This table contains 9 crystals of three elements. For each, the Young's modulus and Poisson's ratio were calculated with PBE in VASP 6.6.1.

| crystal | structure | Young's modulus (GPa) | Poisson's ratio |
|---|---|---|---|
| AgIO3 | P6_3 | 4 | 0.46 |
| CsPbBr3 | cubic perovskite | 21 | 0.31 |
| Cd2SeS | R-3m | 79 | 0.30 |
| Zn6Se5S | Cm | 73 | 0.29 |
| RbVF3 | cubic perovskite | 89 | 0.28 |
| AlFe2W | I4/mmm | 295 | 0.28 |
| Co2RhRu | P4/mmm | 336 | 0.26 |
| Ge2SnO6 | C2 | 43 | 0.26 |
| Ca3GeN | Pm-3m | 92 | 0.22 |

In the table, the Young's modulus of Co2RhRu (336 GPa) is the highest, and that of AgIO3 (4 GPa) the lowest. As a tendency, the crystals with the higher Young's moduli have the lower Poisson's ratios. Compared with Ge2SnO6, Cd2SeS has a higher Young's modulus (79 GPa against 43 GPa) but a Poisson's ratio that is higher (0.30 against 0.26). This pair runs against the tendency.